Using MACE-MPA-0 as implemented in MACE, we computed the shear modulus and Poisson's ratio of 20 crystals of space group R3c. The table below summarizes these values.

| crystal | shear modulus (GPa) | Poisson's ratio |
|---|---|---|
| YInO3 | 57.4 | 0.325 |
| GaInO3 | 71.7 | 0.308 |
| ZnSiO3 | 125.8 | 0.264 |
| LiNbO3 | 43.0 | 0.302 |
| AlInS3 | 31.6 | 0.327 |
| CuSiO3 | 100.2 | 0.309 |
| MnSnO3 | 66.8 | 0.326 |
| ZrMnO3 | 57.6 | 0.341 |
| TiInO3 | 50.5 | 0.354 |
| MnGeO3 | 73.9 | 0.289 |
| AlInSe3 | 21.2 | 0.345 |
| AlGaSe3 | 20.7 | 0.352 |
| AlBiSe3 | 13.1 | 0.368 |
| NaNbO3 | 40.1 | 0.319 |
| AlInO3 | 91.3 | 0.269 |
| CuSnO3 | 37.6 | 0.396 |
| CdSnO3 | 66.9 | 0.302 |
| LiTaO3 | 83.4 | 0.214 |
| TiAlO3 | 81.2 | 0.319 |
| Ag3AsO3 | 14.8 | 0.368 |

Crystals with a higher shear modulus tend to have a lower Poisson's ratio. Compare CuSiO3 with MnGeO3. The shear modulus is higher for CuSiO3 (100.2 GPa against 73.9 GPa), but the Poisson's ratio of CuSiO3 is higher (0.309 against 0.289). The values of the Poisson's ratio span from 0.214, found for LiTaO3, to 0.396, found for CuSnO3. For the 3 crystals that contain selenium, the mean Poisson's ratio comes to 0.355, against 0.314 for all others. The series AlInO3 0.269, AlInS3 0.327, AlInSe3 0.345 differs only in one element, which descends its group, and the Poisson's ratio rises with each step.